# Computed formation energy and volume per atom of crystals that contain boron

This table covers 8 crystals that contain boron. The formation energy and volume per atom shown for each were calculated with PBE+D3(BJ), with the unnamed code as the code.

| crystal | formation energy (eV/atom) | volume per atom (Å³) |
|---|---|---|
| AlB5P6 (P-6m2) | 0.354 | 16.9 |
| B5SbP6 (Amm2) | 0.433 | 16.2 |
| BP (P6_3/mmc) | 0.010 | 15.4 |
| Al3B5P8 (Pm) | -0.042 | 14.6 |
| Al2B2AsN3 (Pmm2) | -0.350 | 13.3 |
| B4PN3 (P-6m2) | -0.233 | 10.6 |
| ScB3N4 (Imm2) | -0.451 | 10.4 |
| Al3B5N8 (P3m1) | -0.533 | 10.0 |

Looking at the formation energy, B5SbP6 comes out on top with 0.433 eV/atom, and Al3B5N8 comes last with -0.533 eV/atom. On the whole, the formation energy goes up with the volume per atom: where the volume per atom is larger, the formation energy is mostly higher too.

The trend does not hold for AlB5P6 and B5SbP6. The volume per atom is 16.9 Å³ for AlB5P6 and 16.2 Å³ for B5SbP6, while the formation energy is 0.354 eV/atom for AlB5P6, which is lower than the 0.433 eV/atom of B5SbP6. On average, the formation energy is -0.392 eV/atom for the 4 crystals that contain nitrogen and 0.189 eV/atom for all others.